Calculations with r2SCAN, run in VASP, provide the mean nearest-neighbour distance, density of states near the Fermi level, Fermi velocity and basal-plane product of resistivity and mean free path of the 9 crystals that contain phosphorus listed below.

\begin{tabular}{lrrrr}
\hline
crystal & mean nearest-neighbour distance (Å) & DOS within 0.2 eV of the Fermi level (states/eV per atom) & mean Fermi velocity (×10⁵ m/s) & basal-plane product of resistivity and mean free path (×10⁻¹⁶ Ω m²) \\
\hline
VWPC (R3m) & 2.183 & 0.5 & 3.7 & 10.654 \\
Hf2PC (R3m) & 2.249 & 0.5 & 4.1 & 19.778 \\
HfTiPC (P3m1) & 2.318 & 0.5 & 3.1 & 12.201 \\
MoP (WC type) & 2.453 & 0.4 & 6.4 & 13.112 \\
WP (WC type) & 2.457 & 0.4 & 7.0 & 12.281 \\
AlP2 (P6/mmm) & 2.512 & 0.4 & 12.7 & 4.801 \\
NbP2 (P6/mmm) & 2.533 & 0.6 & 6.8 & 6.483 \\
TaP2 (P6/mmm) & 2.537 & 0.6 & 7.5 & 6.260 \\
ZrP2 (P6/mmm) & 2.540 & 0.5 & 7.8 & 6.053 \\
\hline
\end{tabular}

- As a rule, those crystals whose basal-plane product of resistivity and mean free path is larger have a Fermi velocity that is lower.
- Not every pair follows the trend. Hf2PC, whose basal-plane product of resistivity and mean free path is larger than that of HfTiPC (19.778 ×10⁻¹⁶ Ω m² versus 12.201 ×10⁻¹⁶ Ω m²), has a Fermi velocity of 4.1 ×10⁵ m/s, which is higher than the 3.1 ×10⁵ m/s found for HfTiPC.
- Averaged over the 3 crystals that contain carbon, the basal-plane product of resistivity and mean free path is 14.211 ×10⁻¹⁶ Ω m². For the remaining crystals the average is 8.165 ×10⁻¹⁶ Ω m².